**Crystals that contain magnesium: effective hole mass and basal-plane lattice thermal conductivity at 300 K**

For 7 crystals that contain magnesium we give the effective hole mass and basal-plane lattice thermal conductivity at 300 K. All values were computed with r2SCAN using the unnamed code.

| crystal | structure | hole mass (mₑ) | basal-plane lattice thermal conductivity at 300 K (W/(m K)) |
|---|---|---|---|
| Mg2Cd2HgTe5 | R3m | 0.23 | 2.8 |
| MgZn5Se2S4 | P3m1 | 0.44 | 15.0 |
| Mg2BeCd2Te5 | R3m | 0.34 | 3.6 |
| MgHg4S5 | I-4m2 | 0.17 | 1.3 |
| Mg2ZnCdTe4 | P3m1 | 0.38 | 5.8 |
| Mg2ZnCd2Te5 | R3m | 0.32 | 5.2 |
| Mg3Zn3Se2S4 | P3m1 | 0.47 | 14.5 |

Where the basal-plane lattice thermal conductivity at 300 K is higher, the effective hole mass is mostly larger too. Compare MgZn5Se2S4 with Mg3Zn3Se2S4: the basal-plane lattice thermal conductivity at 300 K is 15.0 W/(m K) and 14.5 W/(m K) respectively, so MgZn5Se2S4 has the higher basal-plane lattice thermal conductivity at 300 K, yet its effective hole mass is smaller (0.44 mₑ against 0.47 mₑ).